### Calculated band gap and effective electron mass of crystals that contain fluorine

With PBEsol in VASP 6.6.1, the band gap and effective electron mass were calculated for 13 crystals that contain fluorine, and the table collects the results.

```
crystal         structure  band gap (eV)  electron mass (mₑ)
NaLiSb2F12           R-3m          4.903                0.95
Ca4Cl5F3            P-43m          5.102                0.61
MnInF3                R3m          1.074                0.42
CsCu2F3              Cmcm          1.003                1.38
Na2ClF             P4/mmm          5.174                0.47
Cs2PO3F              Pnma          4.604                0.43
Cs2MnH5F             I4mm          1.671                2.99
LiLuF4               P2/c          6.767                0.66
K3ScF6              Fm-3m          6.295                0.57
HfZnO2F2              R3m          3.625                0.49
Cs3RbLi2In2F12        R3m          5.403                0.65
BaF2                 Pnma          7.013                0.57
KSbF6            P4_2/mcm          5.031                0.94
```

No crystal in the table exceeds the effective electron mass of Cs2MnH5F (2.99 mₑ), and none falls below that of MnInF3 (0.42 mₑ). Across these crystals, the effective electron mass gives no clear indication of the band gap. The mean effective electron mass is 1.36 mₑ for the 4 crystals that contain caesium and 0.63 mₑ for all others.